Calculations with PBEsol in VASP supply the density of states near the Fermi level and mean nearest-neighbour distance of 13 crystals that contain carbon, and these values make up the table below. The mean atomic mass is given for reference. It is determined by the formula rather than by the calculations. Whether each of these crystals can be made is not settled by calculations of this kind. Some of them exist only on paper.

```
crystal	structure	mean atomic mass (u)	DOS within 0.2 eV of the Fermi level (states/eV per atom)	mean nearest-neighbour distance (Å)
Zr2VC	P6_3/mmc	61.4	0.99	2.4388
Mn6ZnSnC2	P4/mmm	53.8	0.80	2.0588
MgScInC	P-6m2	49.0	0.52	2.4837
Ti2VCN2	Immm	31.1	0.45	2.0767
Hf6CO	P312	137.4	0.43	2.2252
W3P2C	R32	104.2	0.40	2.3394
ZrSi3Ge2C2	Pmm2	43.1	0.35	2.0505
Zr2SiC	R-3m	55.6	0.35	2.4257
Zr2Ta3C5	I4/mmm	78.5	0.30	2.2199
RbC8	P6/mmm	20.2	0.24	1.6230
SiGeC	Imma	37.6	0.15	2.0271
Si3C	Pmn2_1	24.1	0.15	1.9209
ZrTiC2	Pmmn	40.8	0.14	2.1753
```

The mean nearest-neighbour distance ranges from 1.6230 Å for RbC8 to 2.4837 Å for MgScInC. In most cases, the crystals whose mean atomic mass is higher are also those whose mean nearest-neighbour distance is larger. One exception is Hf6CO. Its mean atomic mass of 137.4 u exceeds the 49.0 u of MgScInC, while its mean nearest-neighbour distance, at 2.2252 Å, is smaller than that of MgScInC, at 2.4837 Å.